Each row of the table is one of 12 crystals of three elements, and the columns give the Drude plasma energy and formation energy. All values come from calculations with r2SCAN, run in VASP.

```
crystal   structure  Drude plasma energy (eV)  formation energy (eV/atom)
Zr2NbN3       P-3m1                      7.98                     -1.7169
Ba3GaO        Pm-3m                      3.25                     -1.3113
AlWN2          P3m1                      3.40                     -0.7730
TiTa2Ru3     P4/mmm                      5.49                     -0.5143
NbAlC           R3m                      3.78                     -0.3546
Ta2CuRu        Cmmm                      5.71                     -0.0995
In2AuSn       P-6m2                      8.30                     -0.0113
Mo2SiC         Pmm2                      4.38                     -0.0108
WSi2C3         P3m1                      2.79                      0.0573
TaMoC2          R3m                      4.70                      0.0799
WGeC2          P3m1                      3.95                      0.5490
WGeC2         P-4m2                      5.89                      0.6788
```

There is no clear connection between the formation energy and the Drude plasma energy among these crystals. Of all crystals in the table, In2AuSn has the highest Drude plasma energy (8.30 eV) and WSi2C3 the lowest (2.79 eV).